The table below lists ionisation energy, minimum direct gap and electron affinity for 8 films that contain sulfur. All values were calculated with HSE06@PBE in GPAW. Structures were not relaxed in these runs. They had been relaxed earlier with PBEsol.

\begin{tabular}{lrrrrr}
\hline
crystal & crystal structure & film & ionisation energy (eV) & minimum direct gap (eV) & electron affinity (eV) \\
\hline
BaS(110) & – & 11 Å, Ba at the surface & 4.38 & 2.59 & 1.8 \\
Li3AuS2(010) & Ibam & 11.2 Å & 4.62 & 2.81 & 1.8 \\
BaSeS3(100) & P2\_1/m & 16.3 Å & 5.26 & 2.07 & 3.3 \\
RuS2(110) & Pa-3 & 7.9 Å & 5.26 & 0.62 & 4.6 \\
KInS2(110) & I-42d & 7.6 Å & 5.78 & 3.17 & 2.6 \\
KCSN(010) & – & 13 Å, S at the surface & 6.64 & 5.38 & 1.4 \\
BiSI(010) & Pnma & 4.2 Å & 6.91 & 3.03 & 3.9 \\
GeS2(110) & I-42d & 11.8 Å & 7.40 & 3.17 & 4.2 \\
\hline
\end{tabular}

The ionisation energy ranges from 4.38 eV for BaS(110) to 7.40 eV for GeS2(110). In most cases, a higher ionisation energy goes with a larger minimum direct gap. RuS2(110) and BaS(110) do not fit. With 5.26 eV against 4.38 eV, RuS2(110) has the higher ionisation energy. Its minimum direct gap, 0.62 eV, is nonetheless smaller than that of BaS(110), 2.59 eV.